A survey of films with (001) faces by calculated density of states near the Fermi level, work function and surface energy

In what follows, 11 films with (001) faces are compared by their density of states near the Fermi level, work function and surface energy, all calculated with PBEsol in the unnamed plane-wave code.

| crystal | crystal structure | film | DOS within 0.2 eV of the Fermi level (states/eV per atom) | work function (eV) | surface energy (J/m²) |
|---|---|---|---|---|---|
| LaAs(001) | rock salt | 15.3 Å | 0.1 | 3.76 | 0.7 |
| ThRu2B2(001) | Fddd | 7.5 Å | 0.6 | 3.29 | 2.5 |
| TiSi2(001) | Fddd | 4.3 Å | 0.8 | 4.04 | 2.1 |
| Ni3Sn4(001) | C2/m | 5.0 Å | 0.7 | 4.42 | 1.0 |
| Hf2Cu(001) | I4/mmm | 5.5 Å | 2.3 | 3.90 | 2.7 |
| PaC2(001) | I4/mmm | 12.2 Å | 0.9 | 4.66 | 1.8 |
| GaMo4S8(001) | F-43m | 9.7 Å | 0.4 | 5.02 | 0.5 |
| AlW2(001) | Fmmm | 13.1 Å | 0.8 | 5.63 | 3.9 |
| Ag(001) | fcc | 10.3 Å | 0.3 | 4.32 | 1.1 |
| CoCu3(001) | Cmcm | 3.5 Å | 1.1 | 4.82 | 2.1 |
| TiW(001) | P2_1/m | 15.4 Å | 1.3 | 3.46 | 2.5 |

Crystals with a higher density of states near the Fermi level mostly have a higher surface energy as well. For PaC2(001), the density of states near the Fermi level of 0.9 states/eV per atom exceeds the 0.6 states/eV per atom of ThRu2B2(001), yet its surface energy is lower, 1.8 J/m² against 2.5 J/m², contrary to the trend. At the top of the range in density of states near the Fermi level stands Hf2Cu(001) with 2.3 states/eV per atom, while LaAs(001), with 0.1 states/eV per atom, sits at the bottom.